**Table of band gaps for crystals of space group Pna2_1**

For 6 crystals of space group Pna2_1, the table gives the band gaps as calculated with PBE in SIESTA. We relax the crystal structures with PBEsol before these calculations. The mean atomic mass needs no calculation, since the formula fixes it.

| crystal | band gap (eV) | mean atomic mass (u) |
|---|---|---|
| CsAlSiO4 | 4.75 | 36 |
| MgSiN2 | 4.21 | 20 |
| ZnSiN2 | 3.63 | 30 |
| LiGaS2 | 3.15 | 35 |
| ZnGeN2 | 2.06 | 42 |
| MgGeSb2 | 0.39 | 85 |

Crystals with a higher mean atomic mass mostly have a smaller band gap. One departure is seen for CsAlSiO4, whose mean atomic mass of 36 u is higher than the 30 u of ZnSiN2, while its band gap of 4.75 eV is larger than the 3.63 eV of ZnSiN2. Averaging the band gap gives 4.20 eV over the 3 crystals that contain silicon and 1.87 eV over the others. The band gap ranges from 0.39 eV for MgGeSb2 to 4.75 eV for CsAlSiO4.